We calculated the formation energy, lattice parameter c and volume per atom of 7 crystals of space group R3m that contain carbon at the BLYP level with VASP. The values are listed in the table below. We note that the mean atomic mass follows from the composition and was not computed.

\begin{tabular}{lrrrr}
\hline
crystal & formation energy (eV/atom) & mean atomic mass (u) & c (Å) & volume per atom (Å³) \\
\hline
TiMoCN & -0.7290 & 42.46 & 15.29 & 10.5 \\
HfMoCN & -0.7640 & 75.11 & 15.72 & 11.6 \\
TiSiC2 & -0.2401 & 24.99 & 16.27 & 12.2 \\
HfSiC2 & -0.1832 & 57.65 & 16.95 & 13.7 \\
ZrSiC2 & -0.1285 & 35.83 & 17.14 & 13.9 \\
Hf2CN & -1.1353 & 95.75 & 17.31 & 15.8 \\
Zr2CN & -1.0701 & 52.12 & 17.55 & 16.4 \\
\hline
\end{tabular}

The lattice parameter c ranges from 15.29 Å for TiMoCN to 17.55 Å for Zr2CN. If the entries are sorted by lattice parameter c, they are also sorted by volume per atom, with no exceptions. In the series TiSiC2 16.27 Å, ZrSiC2 17.14 Å, HfSiC2 16.95 Å, only one element is replaced by members further down its group, but the lattice parameter c follows no uniform direction.